Table of formation energy and volume per atom for crystals of three elements

For 10 crystals of three elements, PBEsol calculations in VASP yield the formation energy and volume per atom shown in the table. The mean atomic mass column reflects the formula of each crystal, not a computed value.

```
crystal    structure  formation energy (eV/atom)  volume per atom (Å³)  mean atomic mass (u)
PtSeS         P2_1/c                      -0.293                  21.6                 102.0
GaInS3           R-3                      -0.563                  19.9                  56.1
Ti3Al4Ni2       C222                      -0.203                  14.7                  41.0
MnFeNi2         Cmmm                      -0.034                  10.8                  57.0
Na2Sn5Bi      I4/mmm                      -0.148                  26.2                 106.1
HfTiTe4           Pc                      -0.575                  26.3                 122.8
GdCo3Ni2      P6/mmm                      -0.155                  13.2                  75.2
InSnTe2       P4/mmm                      -0.275                  30.2                 122.2
W3MoSi8         P2/m                      -0.487                  13.4                  72.7
Zn3Te2S       Cmc2_1                      -0.511                  24.7                  80.6
```

The volume per atom ranges from 10.8 Å³ for MnFeNi2 up to 30.2 Å³ for InSnTe2. A larger volume per atom usually goes with a higher mean atomic mass in this set. Compare GaInS3 and GdCo3Ni2. The volume per atom of GaInS3 is larger, 19.9 Å³ against 13.2 Å³, yet its mean atomic mass of 56.1 u is lower than the 75.2 u of GdCo3Ni2.